# Computed defect formation energy, gap between filled and empty levels and maximum atomic spin moment of vanadium vacancies

Here we have 9 vanadium vacancies, and for each of them the defect formation energy, gap between filled and empty levels and maximum atomic spin moment as calculated with PBEsol. The calculations were run in VASP 6.6.1.

\begin{tabular}{lrrrrr}
\hline
crystal & crystal structure & defect & defect formation energy (eV) & gap between filled and empty levels (eV) & max. spin moment of an atom (μB) \\
\hline
LiMgVO4 & Cmcm & V vacancy, cell of 27 atoms & 16.1 & 0.1 & 1.07 \\
YV2InO8 & I-4 & V vacancy (site 1 of 2), cell of 23 atoms & 15.3 & 0.0 & 0.72 \\
Na3VO4 & I-42m & V vacancy, cell of 31 atoms & 12.9 & 0.7 & 0.22 \\
Li3VO4 & Pmn2\_1 & V vacancy, cell of 31 atoms & 12.8 & 0.9 & 0.38 \\
YVO4 & I4\_1/amd & V vacancy, cell of 35 atoms & 12.2 & 0.8 & 0.35 \\
K2V2MnO7 & P-42\_1m & V vacancy, cell of 23 atoms & 9.9 & 0.0 & 3.84 \\
V3Ga3N8 & Pm & V vacancy (site 1 of 3), cell of 27 atoms & 8.1 & 0.0 & 0.23 \\
VCu3Se4 & P-43m & V vacancy, cell of 31 atoms & 4.8 & 0.0 & 0.11 \\
RbVBr3 & P6\_3/mmc & V vacancy, cell of 29 atoms & -1.0 & 0.2 & 2.37 \\
\hline
\end{tabular}

No crystal in the table exceeds the V vacancy in K2V2MnO7 in maximum atomic spin moment, which reaches 3.84 μB there, and none falls below the V vacancy in VCu3Se4, at 0.11 μB. Between the defect formation energy and the maximum atomic spin moment there is no clear relation in this table. Here the defects are neutral, and the energies refer to exchange of atoms with the pure elements.